# Crystals of three elements: densities of states near the Fermi level

optB88-vdW calculations in CP2K 2026.2 give the densities of states near the Fermi level of the 14 crystals of three elements listed here. All structures had first been relaxed, using r2SCAN. Unlike the other columns, the mean atomic mass comes from the formula alone.

```
crystal	DOS within 0.2 eV of the Fermi level (states/eV per atom)	mean atomic mass (u)
AlCuRu2 (Heusler)	1.201	73.2
Ti2TaN3 (R32)	0.757	53.1
MoSiC2 (P-4m2)	0.550	37.0
WSiC2 (P-4m2)	0.474	59.0
TaW2N3 (R32)	0.469	98.4
LiPtSi (half-Heusler)	0.441	76.7
PdAs2O6 (P-31m)	0.441	39.1
Rb2SbCl6 (Fm-3m)	0.393	56.2
Ti2Ta3C5 (I4/mmm)	0.315	69.9
Hf3Nb2C5 (R-3m)	0.297	78.1
In2GeS4 (I-4m2)	0.174	61.5
Mg3CuO4 (Pm-3m)	0.169	25.1
Ta3V2N5 (Amm2)	0.102	71.5
TiRu2Si (Heusler)	0.025	69.5
```

The density of states near the Fermi level ranges from 0.025 states/eV per atom for TiRu2Si to 1.201 states/eV per atom for AlCuRu2. The mean atomic mass does not follow the density of states near the Fermi level in any clear way here. WSiC2 and TaW2N3 have nearly the same density of states near the Fermi level, 0.474 states/eV per atom and 0.469 states/eV per atom, but clearly different mean atomic masses, 59.0 u and 98.4 u.